## Density of states near the Fermi level, change in volume per atom and distance to the site's neighbours for a set of point defects in crystals that contain germanium

CP2K calculations at the LDA level gave the density of states near the Fermi level, change in volume per atom and distance to the site's neighbours of 12 point defects in crystals that contain germanium shown in the table.

```
crystal,crystal structure,defect,DOS within 0.4 eV of the Fermi level (states/eV per atom),change in volume (%),mean distance to neighbours (Å)
Mo5Ge3,I4/mcm,8.33% As,0.64,0.065,2.61
Zr5Ge3,P6_3/mcm,8.33% Ga,0.51,0.173,2.91
Ti4Si7Ge,C2,14.3% Ga,0.43,1.869,2.68
GeSb2Te4,R-3m,"Cd-doped, cell of 28 atoms",0.42,-0.645,2.98
Si3Ge2SnC2,Pmm2,"Sb-doped, +3% biaxial strain in the (001) plane, cell of 32 atoms",0.23,1.402,2.61
Ge,diamond,"As-doped, cell of 32 atoms",0.19,0.740,2.48
SiGeSn2,R3m,25% In,0.18,2.066,2.61
Si4GeC3,P-43m,6.25% Ga,0.17,0.687,2.12
Si2GeSn,P3m1,12.5% In,0.16,2.790,2.63
GeSn3C2,P6_3mc,16.7% Ga,0.13,-4.247,2.13
Si3Ge2C,P3m1,"8.33% Ga, +2.25% biaxial strain in the (0001) plane",0.12,0.757,2.40
Si7Ge4SnC4,P3m1,4.76% Ga,0.11,0.416,2.24
```

With 0.64 states/eV per atom, Mo5Ge3 with 8.33% As has the highest density of states near the Fermi level in the table, while Si7Ge4SnC4 with 4.76% Ga has the lowest, 0.11 states/eV per atom. A larger distance to the site's neighbours usually goes together with a higher density of states near the Fermi level in this table. The trend is broken by Cd-doped GeSb2Te4 and Mo5Ge3 with 8.33% As. With 2.98 Å, Cd-doped GeSb2Te4 has a larger distance to the site's neighbours than Mo5Ge3 with 8.33% As with 2.61 Å, but the density of states near the Fermi level of Cd-doped GeSb2Te4 (0.42 states/eV per atom) is lower than that of Mo5Ge3 with 8.33% As (0.64 states/eV per atom). The same kind of exception occurs for Si2GeSn with 12.5% In and As-doped Ge. Although Si2GeSn with 12.5% In has the larger distance to the site's neighbours of the two (2.63 Å against 2.48 Å), its density of states near the Fermi level is lower: 0.16 states/eV per atom against 0.19 states/eV per atom. Although Mo5Ge3 with 8.33% As and Si2GeSn with 12.5% In are close in distance to the site's neighbours, at 2.61 Å and 2.63 Å, their density of states near the Fermi level values of 0.64 states/eV per atom and 0.16 states/eV per atom are clearly different.